Comparing Fermi velocity and maximum atomic spin moment among crystals of two elements

For 10 crystals of two elements, the Fermi velocity and maximum atomic spin moment were computed with PBE. The program used was FLEUR MaX-R8.1. The table summarises the results. All structures had been relaxed beforehand, using LDA. We should point out that the mean atomic mass is simply obtained from the formula and was not calculated.

```
crystal    structure  mean Fermi velocity (×10⁵ m/s)  mean atomic mass (u)  max. spin moment of an atom (μB)
MnSe       rock salt                            5.77                  67.0                              3.77
Co2Pd      CdI2 type                            3.97                  74.8                              1.79
CoRu3           Cmmm                            3.78                  90.5                              1.70
EuGe2         P6/mmm                            3.48                  99.1                              6.65
NiO      zinc blende                            2.72                  37.3                              1.33
Ce3Sn     Cu3Au type                            1.58                 134.8                              0.58
VO2         fluorite                            1.50                  27.6                              1.01
CoO        rock salt                            1.46                  37.5                              2.13
Ce3In     Cu3Au type                            1.40                 133.8                              0.56
SmTe       NiAs type                            0.30                 139.0                              5.75
```

The Fermi velocity does not follow the maximum atomic spin moment in any clear way here. The maximum atomic spin moment ranges from 0.56 μB for Ce3In to 6.65 μB for EuGe2.